For 9 point defects in crystals that contain titanium, the distance to the site's neighbours and change in volume per atom were calculated with HSE06, using the unnamed plane-wave code, and are given below.

```
crystal     crystal structure                                           defect  mean distance to neighbours (Å)  change in volume (%)
Ti2AlN               P6_3/mmc                       Pb-doped, cell of 32 atoms                             2.69                 3.622
MgTi2O5                  Cmcm                        P-doped, cell of 48 atoms                             2.43                 3.272
TiAl3                  I4/mmm                                         4.17% Hg                             2.81                 1.074
TiIr3              Cu3Au type                       Ta-doped, cell of 32 atoms                             2.73                 0.515
TiAl2NiCu4               Pmmm  12.5% Ge, +1% biaxial strain in the (010) plane                             2.67                 0.404
Ti5Sn3               P6_3/mcm                       Pb-doped, cell of 32 atoms                             2.94                 0.400
Ti3In                P6_3/mmc                       Pb-doped, cell of 24 atoms                             2.95                 0.345
Ti2Pd                  I4/mmm                       Pt-doped, cell of 27 atoms                             2.73                −0.096
PbTiO3                 P2_1/m                       Sb-doped, cell of 30 atoms                             2.32                −0.615
```

The distance to the site's neighbours ranged from 2.32 Å for Sb-doped PbTiO3 to 2.95 Å for Pb-doped Ti3In. No clear relation between the distance to the site's neighbours and the change in volume per atom was seen in this table. Similar distances to the site's neighbours did not mean similar changes in volume per atom. Pb-doped Ti2AlN and TiAl2NiCu4 with 12.5% Ge had distances to the site's neighbours of 2.69 Å and 2.67 Å but changes in volume per atom of 3.622 % and 0.404 %.